I calculated the band gap, density and mean nearest-neighbour distance of 16 crystals of three elements with BLYP, running SIESTA 5.4.2, and set out the values in the table below. I have included the mean atomic mass for reference. It is taken from the formula, not computed.

```json
[
  {"crystal": "Ti3Ta2Ru5", "structure": "P2/m", "mean atomic mass (u)": 101.09, "band gap (eV)": 0.00, "density (g/cm³)": 10.63, "mean nearest-neighbour distance (Å)": 2.7224},
  {"crystal": "TaNbC2", "structure": "P4/mmm", "mean atomic mass (u)": 74.47, "band gap (eV)": 0.00, "density (g/cm³)": 10.60, "mean nearest-neighbour distance (Å)": 2.2678},
  {"crystal": "Ta4NiPt", "structure": "I422", "mean atomic mass (u)": 162.93, "band gap (eV)": 0.00, "density (g/cm³)": 15.57, "mean nearest-neighbour distance (Å)": 2.6683},
  {"crystal": "ZrSiS", "structure": "P4/nmm", "mean atomic mass (u)": 50.46, "band gap (eV)": 0.00, "density (g/cm³)": 4.60, "mean nearest-neighbour distance (Å)": 2.6643},
  {"crystal": "Nb4AsP3", "structure": "C2", "mean atomic mass (u)": 67.43, "band gap (eV)": 0.00, "density (g/cm³)": 6.45, "mean nearest-neighbour distance (Å)": 2.5954},
  {"crystal": "Al3NiCu", "structure": "P3m1", "mean atomic mass (u)": 40.64, "band gap (eV)": 0.00, "density (g/cm³)": 4.52, "mean nearest-neighbour distance (Å)": 2.4669},
  {"crystal": "ScAl3C3", "structure": "P6_3/mmc", "mean atomic mass (u)": 23.13, "band gap (eV)": 0.20, "density (g/cm³)": 3.15, "mean nearest-neighbour distance (Å)": 2.1006},
  {"crystal": "Zn2SO", "structure": "P-4m2", "mean atomic mass (u)": 44.70, "band gap (eV)": 0.62, "density (g/cm³)": 4.43, "mean nearest-neighbour distance (Å)": 2.1607},
  {"crystal": "B3PN2", "structure": "Imm2", "mean atomic mass (u)": 15.24, "band gap (eV)": 1.32, "density (g/cm³)": 3.12, "mean nearest-neighbour distance (Å)": 1.6690},
  {"crystal": "KNbO3", "structure": "cubic perovskite", "mean atomic mass (u)": 36.00, "band gap (eV)": 1.38, "density (g/cm³)": 4.45, "mean nearest-neighbour distance (Å)": 2.2012},
  {"crystal": "KNaTe", "structure": "Pnma", "mean atomic mass (u)": 63.23, "band gap (eV)": 1.93, "density (g/cm³)": 2.88, "mean nearest-neighbour distance (Å)": 3.3385},
  {"crystal": "Sc2BN3", "structure": "P6_3mc", "mean atomic mass (u)": 23.79, "band gap (eV)": 1.98, "density (g/cm³)": 3.18, "mean nearest-neighbour distance (Å)": 1.8555},
  {"crystal": "TaNbO5", "structure": "Pmc2_1", "mean atomic mass (u)": 50.55, "band gap (eV)": 2.50, "density (g/cm³)": 4.65, "mean nearest-neighbour distance (Å)": 1.8797},
  {"crystal": "PbTiO3", "structure": "R3m", "mean atomic mass (u)": 60.61, "band gap (eV)": 2.68, "density (g/cm³)": 7.42, "mean nearest-neighbour distance (Å)": 2.0130},
  {"crystal": "Cs2IF", "structure": "P4/mbm", "mean atomic mass (u)": 102.93, "band gap (eV)": 2.97, "density (g/cm³)": 3.97, "mean nearest-neighbour distance (Å)": 3.1770},
  {"crystal": "BPO4", "structure": "I-4", "mean atomic mass (u)": 17.63, "band gap (eV)": 7.28, "density (g/cm³)": 2.67, "mean nearest-neighbour distance (Å)": 1.5018}
]
```

Of the crystals in the table, Ta4NiPt has the highest density, 15.57 g/cm³, and BPO4 the lowest, 2.67 g/cm³. On the whole, crystals with a higher mean atomic mass also have a higher density, although the rule is not without exceptions. I note an exception in KNaTe and KNbO3. Although KNaTe has a higher mean atomic mass (63.23 u) than KNbO3 (36.00 u), its density of 2.88 g/cm³ is lower than the 4.45 g/cm³ found for KNbO3. I attribute the lower density of KNaTe to the room its atoms take up alone: 36.500 Å³ per atom, against 13.440 Å³ in KNbO3. This outweighs the greater mean atomic mass of KNaTe. Ti3Ta2Ru5 and Cs2IF have nearly the same mean atomic mass, 101.09 u and 102.93 u, but clearly different densities: 10.63 g/cm³ and 3.97 g/cm³.